Calculated mean nearest-neighbour distance and shear modulus of crystals of space group F-43m

The table below gives the mean nearest-neighbour distance and shear modulus of 7 crystals of space group F-43m, calculated with PET-OMAD-S in UPET.

```
crystal	mean nearest-neighbour distance (Å)	shear modulus (GPa)
Si7SnC8	1.90	146.28
ZrSi5N8	1.86	129.99
TiAlWMo	2.71	32.80
Li2GaPt	2.59	32.79
MgSc4ZnS8	2.43	29.96
Li2InCd	2.88	21.02
CsRbSnI6	3.13	6.21
```

There is a general tendency for the mean nearest-neighbour distance to be smaller where the shear modulus is higher. An exception can be seen in TiAlWMo, whose shear modulus (32.80 GPa) is higher than that of MgSc4ZnS8 (29.96 GPa), while its mean nearest-neighbour distance (2.71 Å) is larger than that of MgSc4ZnS8 (2.43 Å).